Band gaps of crystals that contain gallium

We calculate the band gaps of 15 crystals that contain gallium with PBE+D3, running Quantum ESPRESSO, and collect the results in this table. The crystal structures come from an earlier relaxation with PBE. The calculations do not produce the mean atomic mass. We compute it from the formula.

| crystal | mean atomic mass (u) | band gap (eV) |
|---|---|---|
| GaInP2 (P-4m2) | 62 | 0.747 |
| Ga2PCl (Pmn2_1) | 51 | 0.267 |
| Ga3InAs4 (Cm) | 78 | 0.000 |
| GaIn2Sb2P (Imm2) | 96 | 0.000 |
| GaIn2N3 (Cmc2_1) | 57 | 0.201 |
| GaIn5As6 (P3m1) | 91 | 0.000 |
| GaInAs2 (P3m1) | 84 | 0.000 |
| Al2GaInN4 (Pm) | 37 | 1.574 |
| Ga3AlAs4 (R3m) | 67 | 0.423 |
| AlGaInAs3 (Imm2) | 73 | 0.265 |
| GaIn2Sb3 (Cmc2_1) | 111 | 0.000 |
| AlGaInP3 (Imm2) | 51 | 1.349 |
| GaIn3As2P2 (Cm) | 78 | 0.000 |
| LuAl2GaO6 (R3) | 39 | 4.085 |
| Ga3Sb2As (Imm2) | 88 | 0.000 |

Averaged over the 5 crystals that contain aluminium, the band gap comes to 1.539 eV. The other crystals give a mean of 0.121 eV. Crystals with a larger band gap mostly have a lower mean atomic mass. The tendency does not hold for GaInP2 and Ga2PCl. Although GaInP2 has a larger band gap (0.747 eV, against 0.267 eV for Ga2PCl), its mean atomic mass of 62 u is higher than the 51 u of Ga2PCl.

The band gaps here come from PBE+D3, which usually gives smaller values than measurements do. Calculations of this kind cannot tell whether every crystal here can be made. Some of them exist only on paper.